### Calculated volume per atom, formation energy and density of states near the Fermi level of crystals that contain tantalum

For 14 crystals that contain tantalum, the volume per atom, formation energy and density of states near the Fermi level were computed with r2SCAN using GPAW 26.7.0, and the results are collected in the following table. No calculation is involved in the mean atomic mass, which is determined by the formula.

| crystal | mean atomic mass (u) | volume per atom (Å³) | formation energy (eV/atom) | DOS within 0.2 eV of the Fermi level (states/eV per atom) |
|---|---|---|---|---|
| TaSe4 (P4/mcc) | 99 | 22.85 | -0.56 | 0.234 |
| TaSi3Ge3C (P3m1) | 62 | 18.74 | 0.19 | 0.265 |
| Ta6PtRh (P4/mmm) | 173 | 17.25 | -0.18 | 0.768 |
| TiTaVGe3 (Imm2) | 83 | 16.96 | -0.14 | 0.739 |
| TaNb3As2P2 (Pmm2) | 84 | 16.72 | -0.91 | 0.151 |
| TaMoSi2 (R-3m) | 83 | 16.25 | 0.13 | 0.823 |
| Ti3TaSi2Ge2 (Pmmm) | 66 | 15.54 | -0.40 | 0.533 |
| TaWMoP3 (Cm) | 92 | 14.93 | -0.70 | 0.488 |
| TaWSi2 (Pmc2_1) | 105 | 14.74 | -0.19 | 0.541 |
| TiTaSiC (R3m) | 67 | 13.53 | -0.62 | 0.554 |
| TaMoSiC (R3m) | 79 | 13.53 | -0.22 | 0.766 |
| Ta2NbCN2 (Pm) | 82 | 11.66 | -1.03 | 0.209 |
| ZrTaNb2N4 (P-6m2) | 64 | 10.91 | -1.43 | 0.230 |
| TiTaCN (R3m) | 64 | 10.43 | -1.25 | 0.327 |

The formation energies roughly follow the volumes per atom, with the higher formation energies found mostly among the crystals of larger volume per atom. Compare TaSe4 and TaMoSi2: the volume per atom is larger for TaSe4 (22.85 Å³ against 16.25 Å³), whereas the formation energy of TaSe4 is lower (-0.56 eV/atom against 0.13 eV/atom). This does not follow the tendency. The volumes per atom range from 10.43 Å³ for TiTaCN to 22.85 Å³ for TaSe4.